The table below lists the minimum optical phonon frequency, shear modulus, Debye temperature and longitudinal speed of sound of 8 crystals of space group Pmm2 that contain copper. All values were calculated with PET-OMat-S in UPET.

| crystal | min. optical phonon at Γ (cm⁻¹) | shear modulus (GPa) | elastic Debye temperature (K) | longitudinal speed of sound (km/s) |
|---|---|---|---|---|
| CuAg5Sn2 | 31 | 12.12 | 145 | 3.11 |
| NiCuPdSn | 79 | 36.21 | 264 | 4.38 |
| CoCu5AgPt | 88 | 46.47 | 295 | 4.39 |
| HfTiCuAs3 | 65 | 40.07 | 285 | 4.44 |
| MnCoCu5Pd | 112 | 51.49 | 345 | 4.80 |
| Al4NiCu2Pt | 64 | 43.22 | 337 | 5.12 |
| Co3Ni2Cu3 | 65 | 71.08 | 419 | 5.51 |
| CoCuRu2 | 116 | 95.07 | 426 | 5.57 |

When the crystals were compared, those with a higher minimum optical phonon frequency mostly also had a higher shear modulus. The trend was broken by NiCuPdSn and Al4NiCu2Pt: although the minimum optical phonon frequency of NiCuPdSn (79 cm⁻¹) was higher than that of Al4NiCu2Pt (64 cm⁻¹), its shear modulus (36.21 GPa) was lower than that of Al4NiCu2Pt (43.22 GPa). CoCuRu2 came out with the highest minimum optical phonon frequency, 116 cm⁻¹, and CuAg5Sn2 with the lowest minimum optical phonon frequency, 31 cm⁻¹. For the 4 crystals that contain cobalt, the mean minimum optical phonon frequency came to 95 cm⁻¹, compared with 60 cm⁻¹ for all the others.